Calculated basal-plane product of resistivity and mean free path and formation energy for crystals of space group R-3m

The table lists the basal-plane product of resistivity and mean free path and formation energy of 9 crystals of space group R-3m, calculated with PBEsol in VASP.

```
crystal   basal-plane product of resistivity and mean free path (×10⁻¹⁶ Ω m²)  formation energy (eV/atom)
ScVN2                                                                    9.69                       −1.66
Hf2Al3Ir                                                                15.80                       −0.70
PtSnO2                                                                  10.42                       −0.70
TiTaSi2                                                                 11.26                       −0.31
TiVSi2                                                                  12.15                       −0.27
Al2Cu2Ag                                                                10.77                       −0.05
GaAg                                                                     6.36                       −0.03
IrRu                                                                     3.90                       −0.01
ZnBe                                                                    15.66                        0.11
```

Values of formation energy range from −1.66 eV/atom for ScVN2 to 0.11 eV/atom for ZnBe. The formation energy does not follow the basal-plane product of resistivity and mean free path in any clear way here. A similar basal-plane product of resistivity and mean free path does not mean a similar formation energy. For Hf2Al3Ir and ZnBe the basal-plane product of resistivity and mean free path is 15.80 ×10⁻¹⁶ Ω m² and 15.66 ×10⁻¹⁶ Ω m², but the formation energy is −0.70 eV/atom and 0.11 eV/atom.